Table of maximum gap near the Fermi level, defect formation energy, outward shift of the neighbours and maximum shift of a host atom for point defects in crystals that contain arsenic

The table lists maximum gap near the Fermi level, defect formation energy, outward shift of the neighbours and maximum shift of a host atom for 11 point defects in crystals that contain arsenic, calculated at the PBEsol level with GPAW.

| crystal | crystal structure | defect | max. gap near the Fermi level (eV) | defect formation energy (eV) | mean outward shift of neighbours (Å) | max. shift of a host atom (Å) |
|---|---|---|---|---|---|---|
| B12AsP | R3m | B-on-P antisite, cell of 56 atoms | 2.232 | 4.3 | −0.10 | 0.2 |
| AlGa5As6 | Cm | Al-on-Ga antisite (site 3 of 5), cell of 24 atoms | 0.683 | −0.2 | −0.01 | 0.0 |
| Ga3AlAs4 | Pmm2 | As-on-Ga antisite (site 1 of 2), cell of 32 atoms | 0.201 | 2.0 | 0.12 | 0.1 |
| Al4As3P | Amm2 | Al vacancy (next to 2 As and 2 P), cell of 31 atoms | 1.031 | 4.5 | −0.11 | 0.3 |
| AlAs | Cmc2_1 | As vacancy, −1% biaxial strain in the (10-10) plane, cell of 31 atoms | 0.538 | 2.9 | −0.32 | 0.5 |
| Cs2SiAs2 | Ibam | As-on-Si antisite, cell of 30 atoms | 0.486 | 1.2 | 0.13 | 0.2 |
| Na2MgZnAs2 | P-4m2 | Na vacancy, −2% biaxial strain in the (001) plane, cell of 23 atoms | 0.627 | 1.5 | −0.05 | 0.1 |
| Al3AsP2 | C222 | As-on-Al antisite (next to 2 As and 2 P), cell of 24 atoms | 0.275 | 2.4 | 0.11 | 0.1 |
| Al5GaAs6 | Pmm2 | Al vacancy (site 1 of 3), cell of 23 atoms | 0.858 | 3.9 | −0.18 | 0.3 |
| Al2AsP | P3m1 | As vacancy, cell of 35 atoms | 0.898 | 3.6 | −0.17 | 0.5 |
| AlGa4As5 | R3m | Ga vacancy (site 3 of 4), cell of 29 atoms | 0.285 | 3.3 | −0.27 | 0.3 |

- Where the defect formation energy is higher, the maximum shift of a host atom is mostly larger too.
- Compare the B-on-P antisite in B12AsP with the As vacancy in AlAs: the defect formation energy is 4.3 eV against 2.9 eV, while the maximum shift of a host atom is 0.2 Å against 0.5 Å, so the maximum shift of a host atom of the B-on-P antisite in B12AsP is smaller despite its higher defect formation energy.
- The 4 crystals that contain phosphorus have a mean defect formation energy of 3.7 eV, the others one of 2.1 eV.

All defects are in the neutral state. Their energies refer to exchange of atoms with the pure elements.